**Crystals of space group I-4 that contain selenium: calculated longitudinal speed of sound, elastic constant C44, formation energy and bulk modulus**

For 18 crystals of space group I-4 that contain selenium, the longitudinal speed of sound, elastic constant C44, formation energy and bulk modulus were calculated with PET-MAD-S 1.6 using UPET 0.3.1, and the results are given below.

| crystal | longitudinal speed of sound (km/s) | C44 (GPa) | formation energy (eV/atom) | bulk modulus (GPa) |
|---|---|---|---|---|
| ZnCu2GeSe4 | 4.220 | 38 | −0.44 | 62.1 |
| CdCu2SiSe4 | 4.184 | 32 | −0.46 | 62.8 |
| LiAl2AgSe4 | 4.131 | 28 | −1.01 | 45.6 |
| Li2AlInSe4 | 3.871 | 26 | −1.16 | 35.8 |
| Zn5Te4Se | 3.842 | 34 | −0.64 | 48.9 |
| AlGaAg2Se4 | 3.835 | 23 | −0.64 | 53.7 |
| Li2CdSiSe4 | 3.738 | 23 | −0.97 | 35.1 |
| AlGaCuSe4 | 3.725 | 26 | −0.65 | 41.3 |
| Cu2HgSnSe4 | 3.603 | 29 | −0.33 | 57.1 |
| MgAg2GeSe4 | 3.582 | 17 | −0.55 | 47.2 |
| CdAg2SiSe4 | 3.517 | 16 | −0.45 | 50.7 |
| LiZnPSe4 | 3.498 | 23 | −0.63 | 28.0 |
| K2ZnSiSe4 | 3.486 | 15 | −1.05 | 28.3 |
| MgZnSnSe4 | 3.481 | 27 | −0.82 | 31.8 |
| AlGaHgSe4 | 3.423 | 31 | −0.72 | 36.9 |
| CaAlGaSe4 | 3.332 | 18 | −1.25 | 27.9 |
| Cd5Te4Se | 3.166 | 19 | −0.61 | 39.3 |
| Hg5Te4Se | 2.675 | 19 | −0.22 | 39.6 |

Most crystals with a higher formation energy also show a higher bulk modulus, although the pattern is not strict. Compare LiZnPSe4 and LiAl2AgSe4: the formation energy is −0.63 eV/atom for LiZnPSe4 and −1.01 eV/atom for LiAl2AgSe4, yet the bulk modulus of LiZnPSe4, 28.0 GPa, is lower than that of LiAl2AgSe4, 45.6 GPa. The highest formation energy in the table belongs to Hg5Te4Se (−0.22 eV/atom), the lowest to CaAlGaSe4 (−1.25 eV/atom).